# Band gap and density across crystals of space group I4/mmm that contain selenium

For this table we took 10 crystals of space group I4/mmm that contain selenium and ran PBE calculations in VASP 6.6.1 to get their band gap and density. The mean atomic mass was simply worked out from each formula and was not part of the calculated results.

| crystal | band gap (eV) | density (g/cm³) | mean atomic mass (u) |
|---|---|---|---|
| CaSn2Se3 | 0.41 | 5.2 | 85.74 |
| Be4Se3 | 0.31 | 3.8 | 38.99 |
| Pb4TeSe3 | 0.29 | 7.9 | 149.16 |
| Sn3SeS2 | 0.15 | 5.3 | 83.20 |
| Nb2PdSe5 | 0.04 | 7.7 | 85.89 |
| KPd2Se2I | 0.00 | 5.2 | 89.46 |
| NaSe3 | 0.00 | 5.0 | 64.98 |
| Al3SiSe4 | 0.00 | 4.3 | 53.11 |
| ZnSe3 | 0.00 | 6.0 | 75.57 |
| WSe3 | 0.00 | 10.0 | 105.19 |

Put side by side, band gap and density showed no clear relation for these crystals.